We calculated the formation energy, density and mean nearest-neighbour distance of 9 crystals of space group Pmm2 that contain nitrogen with PET-OMat-S, using UPET, and collect the values below.

| crystal | formation energy (eV/atom) | density (g/cm³) | mean nearest-neighbour distance (Å) |
|---|---|---|---|
| ZrHfNb2N4 | -1.411 | 9.311 | 2.25 |
| YSc3AlInN6 | -1.311 | 5.215 | 2.24 |
| Ta3Nb3C2N4 | -0.909 | 11.114 | 2.23 |
| Y2Sc3Al2InN8 | -1.305 | 5.188 | 2.20 |
| YScAlInN4 | -1.063 | 5.747 | 2.20 |
| Ta2NbRuN4 | -0.700 | 11.734 | 2.16 |
| AlWN2 | -0.384 | 10.236 | 2.12 |
| YScAl2N4 | -1.389 | 4.634 | 2.11 |
| ZrTiCr2N4 | -1.094 | 6.280 | 2.08 |

The formation energy is highest for AlWN2 at -0.384 eV/atom and lowest for ZrHfNb2N4 at -1.411 eV/atom. As the formation energy grows, the density tends to grow with it, though not in every case. Y2Sc3Al2InN8 and ZrHfNb2N4 go against this tendency. Y2Sc3Al2InN8 has the higher formation energy (-1.305 eV/atom against -1.411 eV/atom), yet its density, 5.188 g/cm³, is lower than that of ZrHfNb2N4, 9.311 g/cm³. The formation energy barely separates ZrHfNb2N4 (-1.411 eV/atom) from YScAl2N4 (-1.389 eV/atom), while the density does: 9.311 g/cm³ against 4.634 g/cm³.